Computed outward shift of the neighbours, defect formation energy and maximum shift of a host atom for a set of point defects in crystals that contain germanium

The table below lists the outward shift of the neighbours, defect formation energy and maximum shift of a host atom of 18 point defects in crystals that contain germanium, all calculated with LDA in Quantum ESPRESSO 7.5.

```
crystal     crystal structure                                             defect  mean outward shift of neighbours (Å)  defect formation energy (eV)  max. shift of a host atom (Å)
Si4Ge3                    R3m         Si vacancy (site 6 of 8), cell of 41 atoms                                 -0.53                           3.0                           1.86
Si3GeO8                    C2          O vacancy (site 2 of 4), cell of 23 atoms                                 -0.28                           4.4                           0.44
Si2GeC                    R3m         Si vacancy (4-fold site), cell of 27 atoms                                  0.15                          -2.1                           0.43
MgGePb2N4                 I-4         Pb vacancy (site 1 of 2), cell of 31 atoms                                  0.07                           2.1                           0.43
Si7Ge3                    R3m         Si vacancy (site 2 of 7), cell of 29 atoms                                 -0.32                           2.5                           0.34
Si4Ge2SnC3                R3m   C-on-Ge antisite (3-fold site), cell of 30 atoms                                 -0.34                          -0.9                           0.34
SiGeSnN4               P2_1/m                       Ge vacancy, cell of 27 atoms                                  0.05                          10.0                           0.28
Ga3InGeO8                  Cm          O vacancy (site 2 of 8), cell of 25 atoms                                 -0.07                           4.7                           0.25
Nb5Ge3                 I4/mcm         Nb vacancy (4-fold site), cell of 31 atoms                                 -0.22                           2.1                           0.22
Zr2SiGeO8                 I-4         O vacancy (next to 1 Si), cell of 23 atoms                                 -0.19                           6.4                           0.19
ZrGe5N8                  R-3m  Zr-on-Ge antisite (4-fold site), cell of 28 atoms                                  0.12                          -2.9                           0.19
Si5GeN8                    Pm         Si vacancy (site 5 of 5), cell of 27 atoms                                  0.09                          12.5                           0.19
Si2GeN4                   R3m         Ge vacancy (4-fold site), cell of 27 atoms                                  0.13                           8.8                           0.15
Ge3N4                  P6_3/m          N vacancy (site 2 of 2), cell of 27 atoms                                 -0.11                           2.7                           0.11
MoSiGe                   I4mm                       Mo vacancy, cell of 26 atoms                                 -0.02                           3.2                           0.09
WMoSi3Ge                 P4mm                 Si-on-W antisite, cell of 24 atoms                                  0.02                           4.6                           0.05
Mo3Ge                   Pm-3n                       Ge vacancy, cell of 31 atoms                                 -0.05                           2.2                           0.05
V3Ge                    Pm-3n                       Ge vacancy, cell of 31 atoms                                 -0.01                           3.4                           0.03
```

The Zr-on-Ge antisite in ZrGe5N8 has the lowest defect formation energy in the set, -2.9 eV, while that of the Si vacancy in Si5GeN8 is the highest, at 12.5 eV. There is no obvious trend linking maximum shift of a host atom to defect formation energy among these crystals.

All defects here carry no charge. Their energies assume that atoms are exchanged with the pure elements.